## Data for crystals of space group P4/mmm that contain sulfur: elastic constant C44, Poisson's ratio and minimum optical phonon frequency

This table holds calculated elastic constant C44, Poisson's ratio and minimum optical phonon frequency for 6 crystals of space group P4/mmm that contain sulfur. I ran the calculations in SIESTA 5.4.2 at the PBEsol level.

| crystal | C44 (GPa) | Poisson's ratio | min. optical phonon at Γ (cm⁻¹) |
|---|---|---|---|
| BaNa4S2Cl2 | 4.1 | 0.36 | -32.3 |
| MgSnS2 | 25.9 | 0.26 | 98.1 |
| Ge2SeS | 26.5 | 0.21 | -107.7 |
| Cd2SeS | 28.4 | 0.30 | 25.2 |
| SnPbSO2 | 32.5 | 0.26 | -165.8 |
| CaHfSO2 | 39.5 | 0.26 | -206.1 |

As a rule, the elastic constant C44 falls as the minimum optical phonon frequency rises in this table, though not in every case. One deviation concerns MgSnS2 and BaNa4S2Cl2: with 98.1 cm⁻¹ against -32.3 cm⁻¹, MgSnS2 has the higher minimum optical phonon frequency, yet its elastic constant C44, 25.9 GPa, is higher than the 4.1 GPa of BaNa4S2Cl2. In this table the highest minimum optical phonon frequency belongs to MgSnS2, with 98.1 cm⁻¹, and the lowest minimum optical phonon frequency to CaHfSO2, with -206.1 cm⁻¹.

A negative value among the phonon frequencies below marks an imaginary frequency, and a structure with such a mode is not stable in this form.